## Table of calculated band gaps: crystals that contain magnesium

The values in this table come from PW91 calculations in FLEUR and cover the band gaps of 11 crystals that contain magnesium. A relaxation with LDA precedes these calculations and supplies the crystal structures. We take the mean atomic mass from the formula, not from the calculations.

```
crystal            mean atomic mass (u)  band gap (eV)
MgZnO2 (P-4m2)                    30.42          2.123
MgZnO2 (P3m1)                     30.42          1.922
MgZnO2 (R3m)                      30.42          1.607
MgZnO2 (R-3m)                     30.42          2.930
Mg3SeS2 (P-3m1)                   36.00          2.090
Mg3SeS2 (P3m1)                    36.00          2.898
MgZn2CdO4 (P-4m2)                 41.43          0.816
MgZnCu (Imma)                     51.08          0.000
KMgSb (P4/nmm)                    61.72          1.362
MgCuAg (Imma)                     65.24          0.000
MgCuHg (Imma)                     96.15          0.000
```

In general, the band gap falls as the mean atomic mass rises, although not in every case. Counter to this tendency, the band gap of Mg3SeS2 (P3m1) (2.898 eV) is larger than that of MgZnO2 (P3m1) (1.922 eV), even though the mean atomic mass of Mg3SeS2 (P3m1) is higher (36.00 u vs 30.42 u). Another exception involves Mg3SeS2 (P-3m1) and MgZnO2 (R3m). The mean atomic mass of Mg3SeS2 (P-3m1) is higher than that of MgZnO2 (R3m), at 36.00 u versus 30.42 u, but its band gap of 2.090 eV is larger than the 1.607 eV of MgZnO2 (R3m). For the 3 crystals that contain copper, the mean band gap comes to 0.000 eV. The remaining crystals average 1.969 eV. Band gaps calculated with PW91 are usually smaller than measured ones.